## Minimum direct gap, ionisation energy and electron affinity of films with (110) faces

For 6 films with (110) faces, the table reports the minimum direct gap, ionisation energy and electron affinity. These are calculated values: VASP was used with PBE+D3(BJ) throughout.

```json
[
  {"crystal": "AlN(110)", "crystal structure": "rock salt", "film": "7.2 Å", "minimum direct gap (eV)": 0.735, "ionisation energy (eV)": 4.43, "electron affinity (eV)": 3.7},
  {"crystal": "GaAs(110)", "crystal structure": "zinc blende", "film": "10.1 Å", "minimum direct gap (eV)": 1.018, "ionisation energy (eV)": 4.87, "electron affinity (eV)": 4.1},
  {"crystal": "AlSb(110)", "crystal structure": "zinc blende", "film": "19.5 Å", "minimum direct gap (eV)": 1.236, "ionisation energy (eV)": 4.79, "electron affinity (eV)": 4.2},
  {"crystal": "ZnTe(110)", "crystal structure": "zinc blende", "film": "10.9 Å", "minimum direct gap (eV)": 1.713, "ionisation energy (eV)": 5.12, "electron affinity (eV)": 3.4},
  {"crystal": "ZnS(110)", "crystal structure": "zinc blende", "film": "11.4 Å", "minimum direct gap (eV)": 2.390, "ionisation energy (eV)": 6.04, "electron affinity (eV)": 3.7},
  {"crystal": "LiCl(110)", "crystal structure": "rock salt", "film": "3.6 Å", "minimum direct gap (eV)": 5.191, "ionisation energy (eV)": 7.00, "electron affinity (eV)": 1.8}
]
```

Crystals with a higher ionisation energy mostly have a smaller electron affinity, though not in every case. GaAs(110) and AlN(110) go against this tendency. The ionisation energy of GaAs(110) (4.87 eV) is higher than that of AlN(110) (4.43 eV), yet its electron affinity (4.1 eV) is larger than the electron affinity of AlN(110) (3.7 eV). AlSb(110) has the largest electron affinity in this set, 4.2 eV, while LiCl(110) has the smallest, 1.8 eV.